For 15 crystals of space group I-42m we ran LDA calculations in SIESTA. The table shows the resulting band gaps. The geometries come from an earlier relaxation with r2SCAN. The mean atomic mass column is not computed by the method. It is fixed by the formula of each crystal.

<table>
<tr><th>crystal</th><th>mean atomic mass (u)</th><th>band gap (eV)</th></tr>
<tr><td>BaCaHf2O6</td><td>63.04</td><td>3.96</td></tr>
<tr><td>BaCaZr2O6</td><td>45.59</td><td>3.57</td></tr>
<tr><td>KNa2AsO4</td><td>28.00</td><td>3.55</td></tr>
<tr><td>Na3BiO4</td><td>42.74</td><td>1.53</td></tr>
<tr><td>AlGaIn2N4</td><td>47.80</td><td>0.91</td></tr>
<tr><td>TaCu3Se4</td><td>85.93</td><td>0.40</td></tr>
<tr><td>ZnAg2SnS4</td><td>66.01</td><td>0.25</td></tr>
<tr><td>NbCu3Se4</td><td>74.93</td><td>0.21</td></tr>
<tr><td>TiCoCu2Se4</td><td>68.72</td><td>0.00</td></tr>
<tr><td>CoCu2PbSe4</td><td>88.64</td><td>0.00</td></tr>
<tr><td>HfCoCu2Se4</td><td>85.05</td><td>0.00</td></tr>
<tr><td>GaCd2AgO4</td><td>58.30</td><td>0.00</td></tr>
<tr><td>CaRu4Sn6</td><td>105.15</td><td>0.00</td></tr>
<tr><td>Cu3SbSe4</td><td>78.54</td><td>0.00</td></tr>
<tr><td>CoCu2SnSe4</td><td>77.58</td><td>0.00</td></tr>
</table>

Taking only the 5 crystals that contain oxygen, the mean band gap comes to 2.52 eV. The rest of the table gives 0.18 eV. On the whole, a larger band gap goes with a lower mean atomic mass in this table. Expect some exceptions. Not every pair follows this. For TaCu3Se4 the band gap is 0.40 eV and the mean atomic mass is 85.93 u. For GaCd2AgO4 they are 0.00 eV and 58.30 u. So the larger band gap here comes with the higher mean atomic mass. A further counterexample: BaCaHf2O6 has a larger band gap than Na3BiO4 (3.96 eV and 1.53 eV), yet the mean atomic mass of BaCaHf2O6 is higher, at 63.04 u against 42.74 u for Na3BiO4.